We calculated the outward shift of the neighbours, maximum shift of a host atom and density of states near the Fermi level of 12 point defects in crystals that contain tantalum with PBEsol as implemented in VASP, and the values are collected in the table.

```
crystal    crystal structure                                                     defect  mean outward shift of neighbours (Å)  max. shift of a host atom (Å)  DOS within 0.4 eV of the Fermi level (states/eV per atom)
TaWN2                   Pmm2                               Ta vacancy, cell of 31 atoms                                  0.06                           0.10                                                       0.27
Ta2VC3                I4/mmm                                V vacancy, cell of 29 atoms                                  0.05                           0.17                                                       0.31
Ti2TaWN2                P4mm                 Ti vacancy (site 1 of 2), cell of 23 atoms                                  0.03                           0.19                                                       0.76
HfTa2NbC4               P2/m          Hf-on-Ta antisite (site 2 of 2), cell of 32 atoms                                  0.03                           0.03                                                       0.30
TaWO4                   Cmmm                         W-on-Ta antisite, cell of 24 atoms                                  0.01                           0.12                                                       0.36
TaWMoN3               Pmn2_1   N vacancy (next to 2 Mo, 3 Ta and 1 W), cell of 23 atoms                                 -0.01                           0.09                                                       0.40
TaNbCo6                P-6m2                 Co vacancy (site 2 of 2), cell of 23 atoms                                 -0.01                           0.09                                                       1.14
TaWMo2               Heusler                        Mo-on-Ta antisite, cell of 32 atoms                                 -0.02                           0.02                                                       0.49
TaNbCo4                F-43m                               Nb vacancy, cell of 23 atoms                                 -0.05                           0.28                                                       1.43
TiTaAl4                 Imma                 Al vacancy (site 1 of 4), cell of 23 atoms                                 -0.05                           0.14                                                       0.51
ZrHfTa2O8                 Pm  O vacancy (next to 1 Hf, 1 Ta and 2 Zr), cell of 23 atoms                                 -0.07                           0.16                                                       0.36
TaNbRu6               P4/mmm                               Ta vacancy, cell of 31 atoms                                 -0.08                           0.10                                                       1.19
```

The outward shift of the neighbours tended to be smaller where the density of states near the Fermi level was higher, with some exceptions. For the Ti vacancy in Ti2TaWN2 and the O vacancy in ZrHfTa2O8, the relation was reversed: the Ti vacancy in Ti2TaWN2 had the higher density of states near the Fermi level (0.76 states/eV per atom, compared with 0.36 states/eV per atom), yet its outward shift of the neighbours (0.03 Å) was larger than that of the O vacancy in ZrHfTa2O8 (-0.07 Å).